**Computed minimum direct gaps for crystals that contain zinc**

Below are 10 crystals that contain zinc. The minimum direct gaps in the table come from PBE calculations run in GPAW. The crystal structures were relaxed with PBEsol beforehand, and these calculations use those geometries. The mean atomic mass is given by the composition, so it does not come out of the calculations.

| crystal | structure | mean atomic mass (u) | minimum direct gap (eV) |
|---|---|---|---|
| ZnHgS2 | P2 | 82.52 | 0.661 |
| Y2ZnSe4 | spinel | 79.87 | 0.193 |
| ScZn2Se3F | P-6m2 | 61.66 | 1.274 |
| Cu2ZnSnS4 | I-4 | 54.93 | 0.180 |
| Na2ZnPbO4 | C222_1 | 47.82 | 0.909 |
| CaZnCd2F8 | Immm | 40.19 | 3.834 |
| ZnGeO3 | R-3 | 37.20 | 2.606 |
| Na2Zn2CS | P4mm | 36.80 | 1.009 |
| Na2ZnSnO4 | C222_1 | 36.76 | 1.803 |
| NaZnF3 | Pnma | 29.07 | 3.832 |

The minimum direct gap and the mean atomic mass tend to move in opposite directions in this table. CaZnCd2F8 and Na2ZnSnO4 go against this: the minimum direct gap of CaZnCd2F8 is larger (3.834 eV against 1.803 eV), yet its mean atomic mass is higher (40.19 u against 36.76 u). The minimum direct gap ranges from 0.180 eV for Cu2ZnSnS4 up to 3.834 eV for CaZnCd2F8. For the 3 crystals that contain fluorine, the mean minimum direct gap comes to 2.980 eV, compared with 1.052 eV for all other entries.